For 11 crystals that contain vanadium, the shear modulus and mean nearest-neighbour distance were calculated with PET-OMat-S in UPET and are given below.

```
crystal	structure	shear modulus (GPa)	mean nearest-neighbour distance (Å)
Ti2TaVSi4	Pmm2	40.0	2.57
HfVO4	Pmn2_1	47.7	1.93
Ti2VNiSi4	Pm	57.0	2.41
VMn2AlO6	R3	72.8	1.91
TiVW2N2	C222_1	76.9	2.04
NbVAs4	Cm	80.7	2.59
V12FeCoNi2	Fm-3	90.3	2.38
NbVC2	P-6	94.9	2.06
VCo2MoSi2	Pmn2_1	111.7	2.34
TaNbVC2N	Pm	118.0	2.09
VWN2	P-3m1	232.5	2.11
```

No systematic dependence of the mean nearest-neighbour distance on the shear modulus is apparent. NbVAs4 marks the upper end of the mean nearest-neighbour distance range with 2.59 Å, and VMn2AlO6 the lower end with 1.91 Å.